### A table of mean nearest-neighbour distance, formation energy and density for crystals of three elements

We calculated the mean nearest-neighbour distance, formation energy and density of 10 crystals of three elements using PET-OMat-S as implemented in UPET 0.3.1. The table below collects the values.

| crystal | mean nearest-neighbour distance (Å) | formation energy (eV/atom) | density (g/cm³) |
|---|---|---|---|
| Ni3Au3Sn2 (Pmm2) | 2.687 | -0.01 | 12.701 |
| HgPbBi2 (P4/mmm) | 3.382 | 0.10 | 11.325 |
| Ta3Si4Ge2 (C222) | 2.591 | -0.37 | 9.662 |
| PdSbTe (P2_13) | 2.740 | -0.38 | 8.083 |
| In2NiSn (Heusler) | 3.056 | 0.30 | 7.690 |
| TiNiSb (half-Heusler) | 2.575 | -0.50 | 7.212 |
| ZrNbC2 (P-3m1) | 2.293 | -0.73 | 7.088 |
| YAl2N3 (Cmc2_1) | 1.960 | -1.48 | 4.055 |
| NaLiSe2 (P3m1) | 2.680 | -0.84 | 3.387 |
| BaSrCa8 (P4/m) | 3.925 | 0.02 | 2.002 |

No crystal in the table exceeded the formation energy of In2NiSn, which came to 0.30 eV/atom, and none fell below the -1.48 eV/atom of YAl2N3. The mean nearest-neighbour distance and the formation energy tended to go up together in this table. Not every pair followed this tendency. NaLiSe2 had the larger mean nearest-neighbour distance (2.680 Å against 2.575 Å for TiNiSb), yet its formation energy was lower: -0.84 eV/atom against -0.50 eV/atom. Although the mean nearest-neighbour distance of Ni3Au3Sn2 (2.687 Å) was close to that of NaLiSe2 (2.680 Å), their formation energies differed markedly, at -0.01 eV/atom and -0.84 eV/atom.